Here we look at 13 crystals of space group P312. Their lattice parameters a were calculated with LDA, using SIESTA, and are given in the table. Unlike the other columns, the mean atomic mass is taken from the formula and not from the calculations.

```
crystal,a (Å),mean atomic mass (u)
TaAl10Fe,4.8151,42
TaMnAl10,4.8243,42
TaCrAl10,4.8378,42
TaAl10Re,4.8520,53
V6PN2,5.1124,41
V6AsN2,5.2321,45
InAg5PO6,5.4231,60
V6SbN2,5.4574,51
V6BiN2,5.5292,60
InAg5AsO6,5.5509,63
InAg5SbO6,5.6651,67
InAg5BiO6,5.8312,74
MgSnPbBr6,7.1311,92
```

Crystals with a higher mean atomic mass mostly also have a larger lattice parameter a. This does not hold for TaAl10Fe and V6PN2, though: the mean atomic mass of TaAl10Fe is higher (42 u compared with 41 u), yet its lattice parameter a is smaller than that of V6PN2 (4.8151 Å compared with 5.1124 Å). The lattice parameter a ranges from 4.8151 Å for TaAl10Fe up to 7.1311 Å for MgSnPbBr6. On average, the lattice parameter a is 4.8323 Å for the 4 crystals that contain aluminium and 5.6592 Å for the rest.